Calculated band gap, mean nearest-neighbour distance and formation energy are given here for 14 crystals with the spinel structure. The method is PBE, and the program is VASP 6.6.1. The mean atomic mass is not a calculated result. It follows from the formula.

| crystal | band gap (eV) | mean nearest-neighbour distance (Å) | formation energy (eV/atom) | mean atomic mass (u) |
|---|---|---|---|---|
| ZnFe2Se4 | 0.000 | 2.429 | −0.29 | 70.42 |
| Mn2CdS4 | 0.000 | 2.470 | −0.54 | 50.08 |
| Y2ZnSe4 | 0.248 | 2.626 | −1.52 | 79.87 |
| Sc2CdO4 | 2.742 | 2.149 | −2.85 | 38.05 |
| Ni2CuS4 | 0.000 | 2.280 | −0.31 | 44.17 |
| CuRh2S4 | 0.000 | 2.323 | −0.45 | 56.80 |
| ZnNi2O4 | 0.000 | 1.968 | −0.99 | 35.25 |
| Fe2CoO4 | 0.000 | 1.929 | −1.11 | 33.52 |
| Co2CuS4 | 0.000 | 2.255 | −0.42 | 44.24 |
| GeNi2O4 | 0.805 | 1.887 | −1.11 | 36.29 |
| Co2CuSe4 | 0.000 | 2.386 | −0.32 | 71.04 |
| Co2CuTe4 | 0.000 | 2.561 | −0.18 | 98.83 |
| MgIn2S4 | 1.756 | 2.535 | −0.81 | 54.60 |
| Co2CuO4 | 0.000 | 1.925 | −0.98 | 35.06 |

Crystals with a higher mean atomic mass mostly have a larger mean nearest-neighbour distance as well. The rule has exceptions. One exception is Co2CuSe4. Its mean atomic mass of 71.04 u exceeds the 54.60 u of MgIn2S4. Its mean nearest-neighbour distance, 2.386 Å, is nevertheless smaller than the 2.535 Å of MgIn2S4.

The series Co2CuO4 1.925 Å, Co2CuS4 2.255 Å, Co2CuSe4 2.386 Å, Co2CuTe4 2.561 Å differs in one element only, taken from one group. Each step down raises the mean nearest-neighbour distance. The mean nearest-neighbour distance is largest for Y2ZnSe4 (2.626 Å). It is smallest for GeNi2O4 (1.887 Å).